Energy above the bulk and mean nearest-neighbour distance for a set of sheets that contain tellurium

Listed here are 9 sheets that contain tellurium together with their energy above the bulk and mean nearest-neighbour distance. The calculations used rVV10 as implemented in the unnamed code.

| crystal | form | energy above the bulk (J/m²) | mean nearest-neighbour distance (Å) |
|---|---|---|---|
| B2TeC | 2 layers | 0.691 | 1.801 |
| SiSbTe3 | single layer | 0.372 | 2.631 |
| MgTiSnTe4 | single layer | 0.467 | 2.874 |
| Sb6Te4Se4S | single layer | 0.417 | 2.949 |
| WTe2 | 2 layers | 0.472 | 2.767 |
| Bi5SbTe9 | 2 layers | 0.423 | 3.129 |
| MoTe4Br | 2 layers | 0.401 | 2.811 |
| Bi3SbTe5Se | 2 layers | 0.425 | 3.044 |
| SnBiSbTe4 | single layer | 0.429 | 3.131 |

In this table, energy above the bulk and mean nearest-neighbour distance show no clear relation. Split by whether they contain antimony, the crystals differ in mean energy above the bulk: 0.413 J/m² for those 5, 0.508 J/m² for the others.